14 films that contain niobium are listed below with their minimum direct gap and ionisation energy. All values were calculated with PBE in CP2K 2026.2. The crystal structures were relaxed beforehand with PBEsol.

| crystal | crystal structure | film | minimum direct gap (eV) | ionisation energy (eV) |
|---|---|---|---|---|
| LiNbO3(0001) | R-3 | 18.9 Å | 3.987 | 6.915 |
| NbGaO4(010) | Cmmm | 6.7 Å | 2.889 | 7.370 |
| Li2TaNbO6(11-20) | R-3 | 7.7 Å | 2.818 | 7.048 |
| Nb2O5(010) | Pmmn | 6.4 Å | 2.807 | 5.901 |
| NbBO4(110) | I4_1/amd | 6.6 Å | 2.794 | 7.913 |
| Na2TaNbO6(11-20) | R-3 | 8.2 Å | 2.555 | 6.534 |
| NaNbO3(11-20) | R3c | 11.0 Å | 2.539 | 6.572 |
| Sc2TaNbO8(001) | Immm | 10.3 Å | 2.130 | 6.998 |
| NbCuO3(11-20) | R-3c | 5.1 Å | 1.785 | 5.818 |
| NbNO(001) | P2_1/c | 5.1 Å | 1.689 | 6.760 |
| YNbSN2(11-20) | P-6m2 | 5.5 Å | 1.115 | 5.424 |
| NbSiC2(11-20) | P6_3mc | 6.4 Å | 0.599 | 4.126 |
| NbSeBr(001) | F-43m | 10.3 Å | 0.292 | 4.682 |
| Cs2NbCuSe4(100) | Fddd | 5.7 Å | 0.249 | 3.807 |

A larger minimum direct gap mostly goes with a higher ionisation energy in this table. One case against the trend: for LiNbO3(0001) the minimum direct gap is 3.987 eV and the ionisation energy is 6.915 eV, for NbBO4(110) the minimum direct gap is 2.794 eV and the ionisation energy is 7.913 eV. The larger minimum direct gap here comes with the lower ionisation energy. The same holds for Nb2O5(010) against Sc2TaNbO8(001): minimum direct gap 2.807 eV against 2.130 eV, hence larger for Nb2O5(010), while the ionisation energy of Nb2O5(010) (5.901 eV) is lower than the 6.998 eV of Sc2TaNbO8(001). Averaged over the 10 crystals that contain oxygen, the ionisation energy is 6.783 eV. Averaged over the others, it is 4.510 eV. For Nb2O5(010) and NbBO4(110) the minimum direct gap agrees closely (2.807 eV, 2.794 eV), while the ionisation energy differs clearly (5.901 eV, 7.913 eV). Range of the ionisation energy: from 3.807 eV for Cs2NbCuSe4(100) to 7.913 eV for NbBO4(110).